This table covers 8 point defects in crystals that contain sulfur. The columns give maximum gap near the Fermi level, distance to the site's neighbours and change in volume per atom, calculated with N12 in VASP.

| crystal | crystal structure | defect | max. gap near the Fermi level (eV) | mean distance to neighbours (Å) | change in volume (%) |
|---|---|---|---|---|---|
| ZnCd5Se2S4 | Cm | Br-doped, cell of 24 atoms | 1.0 | 2.838 | 3.82 |
| AlCu2BS4 | I-4 | Sn-doped, cell of 32 atoms | 0.9 | 2.528 | 3.06 |
| CdS | zinc blende | Pb-doped, cell of 32 atoms | 1.1 | 2.782 | 2.19 |
| SnS2 | Fd-3m | I-doped, cell of 48 atoms | 1.3 | 2.996 | 1.32 |
| Ag3PS4 | Pmn2_1 | Se-doped, cell of 32 atoms | 1.3 | 2.203 | 0.89 |
| CuInS2 | P-4m2 | As-doped, cell of 32 atoms | 0.3 | 2.441 | 0.87 |
| Cu2HgGeS4 | I-42m | Ag-doped, cell of 32 atoms | 0.5 | 2.496 | -0.80 |
| Cu2GeSe2S | Cmc2_1 | N-doped, cell of 36 atoms | 0.3 | 1.946 | -2.99 |

Br-doped ZnCd5Se2S4 has the largest change in volume per atom in the table, 3.82 %. The smallest change in volume per atom belongs to N-doped Cu2GeSe2S, with -2.99 %. Where the distance to the site's neighbours is larger, the change in volume per atom is mostly larger too. Compare I-doped SnS2 and Sn-doped AlCu2BS4. For I-doped SnS2, the distance to the site's neighbours is 2.996 Å, for Sn-doped AlCu2BS4 it is 2.528 Å. So the distance to the site's neighbours of I-doped SnS2 is larger. But the change in volume per atom of I-doped SnS2, 1.32 %, is smaller than that of Sn-doped AlCu2BS4, 3.06 %. Ag-doped Cu2HgGeS4 and Se-doped Ag3PS4 likewise do not follow the tendency. For Ag-doped Cu2HgGeS4, the distance to the site's neighbours is 2.496 Å. For Se-doped Ag3PS4, it is 2.203 Å. The change in volume per atom is -0.80 % for Ag-doped Cu2HgGeS4 and 0.89 % for Se-doped Ag3PS4. So Ag-doped Cu2HgGeS4 has the larger distance to the site's neighbours, but its change in volume per atom is smaller. For the 4 crystals that contain copper, the change in volume per atom averages 0.03 %. For the remaining crystals it averages 2.06 %. Compare Sn-doped AlCu2BS4 and Ag-doped Cu2HgGeS4. The distance to the site's neighbours is 2.528 Å and 2.496 Å, nearly equal. The change in volume per atom is 3.06 % and -0.80 %, clearly different.